For 18 point defects in crystals that contain titanium, the change in volume per atom and distance to the site's neighbours were calculated with SevenNet-0, using SevenNet, and are given below.

| crystal | crystal structure | defect | change in volume (%) | mean distance to neighbours (Å) |
|---|---|---|---|---|
| TiNbSi2 | Immm | 10% As, +0.5% biaxial strain in the (001) plane | −1.2 | 2.9127 |
| TiNi2O4 | spinel | 12.5% Al | −1.1 | 1.8208 |
| TiSi | Pnma | 6.25% V | −1.0 | 2.5912 |
| ZrHfTiN3 | P3m1 | 25% Sc | −0.7 | 2.2589 |
| TiRu | CsCl type | Mn-doped, cell of 32 atoms | −0.6 | 2.6090 |
| TiAl | P4/mmm | W-doped, cell of 32 atoms | −0.6 | 2.8220 |
| ZrHfTi2O8 | Imm2 | 16.7% Al | −0.6 | 1.9743 |
| LiLaTi2O6 | Pmm2 | Nb-doped, cell of 40 atoms | 0.3 | 2.0151 |
| Ti4CN3 | R-3m | B-doped, cell of 32 atoms | 0.3 | 2.1479 |
| Ti7Nb3Si6 | P-62m | 7.14% Ta | 0.6 | 2.6543 |
| TiB2 | P6/mmm | 6.25% Nb | 0.6 | 2.4139 |
| Hf2TiVO8 | Pm | Cl-doped, cell of 24 atoms | 0.7 | 2.4837 |
| Mg2TiGeO6 | R3 | F-doped, cell of 40 atoms | 0.9 | 2.1842 |
| Ba4Ti2PtO10 | Cmce | Nb-doped, cell of 34 atoms | 1.0 | 2.0034 |
| TiSiC2 | P6_3mc | Hf-doped, cell of 32 atoms | 1.0 | 2.1206 |
| TiTa3Si8 | C222 | 12.5% As | 1.4 | 2.7525 |
| TiCu | Amm2 | 8.33% Zr | 1.9 | 2.8369 |
| Ba2TiSnO6 | Pmm2 | Cl-doped, cell of 40 atoms | 3.1 | 2.3894 |

In this set of crystals, the distance to the site's neighbours gave no clear indication of the change in volume per atom.